For this exercise we take 13 crystals of space group R-3 and tabulate their formation energy and lattice parameter a, values that were calculated with rVV10 using the unnamed plane-wave code.

```
crystal    formation energy (eV/atom)   a (Å)
ZnSiSe3                       -0.3142  6.4204
La2MgMnO6                     -3.0994  5.5746
CdAsSe3                       -0.1839  6.7358
MnGeTe3                       -0.0744  6.9963
MgAsSe3                       -0.4735  6.5966
ZnGeSe3                       -0.2333  6.5856
Ni2PtSe6                      -0.2838  6.4050
CrSiTe3                       -0.1209  6.8965
Cu2GeCl6                      -0.7910  6.2662
CdPSe3                        -0.2815  6.6361
NiPt2Se6                      -0.3119  6.5209
Na2ReCl6                      -1.3515  6.6940
InGeTe3                       -0.1603  7.2950
```

The lattice parameter a is largest for InGeTe3, at 7.2950 Å, and smallest for La2MgMnO6, at 5.5746 Å. The lattice parameter a and the formation energy tend to rise together: where the lattice parameter a is larger, the formation energy is usually higher too.

A case that runs against it is Na2ReCl6, whose lattice parameter a of 6.6940 Å exceeds the 6.4050 Å of Ni2PtSe6, while its formation energy of -1.3515 eV/atom is lower than the value for Ni2PtSe6, -0.2838 eV/atom. Among the crystals, 3 contain tellurium. Their mean lattice parameter a is 7.0626 Å, against 6.4435 Å for the others.